Calculated values of work function and mean nearest-neighbour distance are reported here for 12 films that contain lanthanum. They were obtained with Quantum ESPRESSO 7.5 at the PBEsol level.

| crystal | crystal structure | film | work function (eV) | mean nearest-neighbour distance (Å) |
|---|---|---|---|---|
| LaMn2Si2(101) | I4/mmm | 7.4 Å | 4.4 | 2.4374 |
| LaRu2P2(101) | I4/mmm | 11.3 Å | 4.7 | 2.4490 |
| LaNi2Ge2(100) | I4/mmm | 8.3 Å | 3.9 | 2.4498 |
| LaNiPtSi2(100) | I4mm | 6.3 Å | 4.1 | 2.4708 |
| LaAl4Co(001) | Pmma | 6.9 Å | 3.2 | 2.5543 |
| LaCu2(11-20) | P6/mmm | 4.3 Å | 3.7 | 2.5945 |
| La5Zn2Al3Ge5(110) | – | 8 Å, Zn at the surface | 3.4 | 2.6667 |
| LaZnNi(10-10) | P-62m | 18.5 Å | 2.8 | 2.6766 |
| CaLaSi2(001) | – | 8 Å, La at the surface | 2.7 | 2.7343 |
| LaPd3(111) | Cu3Au type | 9.6 Å | 3.6 | 2.8547 |
| La2Al3In3(0001) | – | 9 Å, In at the surface | 3.7 | 2.9469 |
| SrLa(11-20) | WC type | 7.7 Å | 2.6 | 3.5519 |

Across the table, the mean nearest-neighbour distance is largest for SrLa(11-20) (3.5519 Å) and smallest for LaMn2Si2(101) (2.4374 Å). The mean nearest-neighbour distance and the work function are inversely correlated in this set: a larger mean nearest-neighbour distance is mostly accompanied by a smaller work function. The trend does not hold for La2Al3In3(0001) and LaAl4Co(001). The mean nearest-neighbour distance is larger for La2Al3In3(0001) (2.9469 Å) than for LaAl4Co(001) (2.5543 Å), but the work function of La2Al3In3(0001), 3.7 eV, is larger than the 3.2 eV of LaAl4Co(001).